The outward shift of the neighbours and defect formation energy of 9 yttrium vacancies in crystals that contain oxygen are listed below. They were computed with the unnamed plane-wave code, using r2SCAN.

```
crystal,crystal structure,defect,mean outward shift of neighbours (Å),defect formation energy (eV)
Y2BiO2,I4/mmm,"Y vacancy, cell of 24 atoms",0.11,7.768
LaYAl2O6,R32,"Y vacancy, cell of 39 atoms",0.21,13.098
Y2ScAlO6,R3,"Y vacancy (site 2 of 2), cell of 39 atoms",0.25,13.406
Y2Sc4O9,R3,"Y vacancy (7-fold site), cell of 59 atoms",0.24,13.411
YAlO3,Imma,"Y vacancy, cell of 39 atoms",0.13,13.627
LaY3O6,P3m1,"Y vacancy (site 2 of 3), cell of 29 atoms",0.20,14.101
Y2Zr2O7,Fd-3m,"Y vacancy, cell of 43 atoms",0.22,15.186
YNbO4,C2/c,"Y vacancy, cell of 23 atoms",0.18,15.802
Y2TaNbO8,C2,"Y vacancy (site 2 of 2), cell of 23 atoms",0.17,15.882
```

For these crystals, the outward shift of the neighbours and the defect formation energy appear unrelated. Of all crystals in the table, the Y vacancy in Y2ScAlO6 has the largest outward shift of the neighbours, at 0.25 Å. The smallest outward shift of the neighbours belongs to the Y vacancy in Y2BiO2, at 0.11 Å. The defect energies assume exchange of atoms with the pure elements. The defects are neutral.